The table below lists the Fermi velocity, maximum zone-centre phonon frequency without LO shift and volume per atom of 9 crystals that contain silver, all calculated with PBEsol in the unnamed code.

```
crystal   structure  mean Fermi velocity (×10⁵ m/s)  max. phonon at Γ, no LO shift (cm⁻¹)  volume per atom (Å³)
CoCuAg2        C2/m                             2.8                                236.01                  14.0
In2NiAg     Heusler                            10.1                                141.75                  17.1
InNi2Ag     Heusler                             5.4                                215.84                  14.0
TaCo2Ag      P4/mmm                             4.2                                265.05                  13.1
AgPt           R-3m                             8.5                                189.59                  15.6
Cu2AgRh      P4/mmm                             4.5                                246.02                  13.2
AlAg3    Cu3Au type                            12.0                                205.48                  16.2
ZnAgPt2        Pmmm                             8.0                                202.49                  14.9
Ag3Sb          Pmm2                             9.3                                154.73                  18.9
```

No crystal in the table has a volume per atom above that of Ag3Sb (18.9 Å³) or below that of TaCo2Ag (13.1 Å³). The maximum zone-centre phonon frequency without LO shift and the volume per atom mostly move in opposite directions here, with a few crystals out of step. An exception to watch for is AlAg3. Its maximum zone-centre phonon frequency without LO shift of 205.48 cm⁻¹ is above the 189.59 cm⁻¹ of AgPt, and still its volume per atom (16.2 Å³) is larger than that of AgPt (15.6 Å³).